We use MACE 0.3.16 to calculate, with MACE-MPA-0+D3(BJ), the volume per atom and density of 19 crystals of space group Cmmm that contain oxygen. The table collects the results. The formula gives the mean atomic mass directly, independent of the calculations.

| crystal | volume per atom (Å³) | density (g/cm³) | mean atomic mass (u) |
|---|---|---|---|
| Mg5ZnO6 | 9.4 | 4.1 | 23.6 |
| ZrTi3O8 | 11.1 | 4.5 | 30.2 |
| Ti3GeO8 | 10.2 | 4.7 | 28.7 |
| TiGeO4 | 10.0 | 5.1 | 30.7 |
| Sr3ZrTi2O9 | 12.9 | 5.1 | 39.6 |
| NbPO4 | 10.0 | 5.2 | 31.3 |
| SiGeO4 | 8.7 | 5.2 | 27.5 |
| VInO4 | 11.5 | 5.5 | 38.3 |
| ScTaN2O | 16.1 | 5.6 | 54.0 |
| Ba2SrTi3O9 | 12.6 | 5.7 | 43.3 |
| Ba2SrZr3O9 | 15.0 | 5.8 | 52.0 |
| Y3TaO7 | 13.6 | 6.2 | 50.9 |
| SnTeO4 | 13.6 | 6.3 | 51.7 |
| GeSnO4 | 10.9 | 6.5 | 42.6 |
| SrCaHf2O6 | 13.3 | 7.2 | 58.1 |
| HfSnO4 | 12.5 | 8.0 | 60.2 |
| Ba2SrHf3O9 | 14.4 | 8.0 | 69.4 |
| HfTi2Pb3O9 | 13.0 | 8.9 | 69.3 |
| LuTaO4 | 12.8 | 9.1 | 70.0 |

On the whole, the crystals with the higher mean atomic mass also have the higher density. The tendency fails for ScTaN2O against GeSnO4: the mean atomic mass of ScTaN2O is higher (54.0 u versus 42.6 u), and still its density is lower (5.6 g/cm³ versus 6.5 g/cm³). ScTaN2O has heavier atoms, yet it is the less dense of the two. The reason is that its atoms take up more room, 16.1 Å³ against 10.9 Å³ for GeSnO4. Density is the mean atomic mass divided by the volume per atom, so the extra volume outweighs the extra mass. We find the highest density for LuTaO4, at 9.1 g/cm³, and the lowest density for Mg5ZnO6, at 4.1 g/cm³.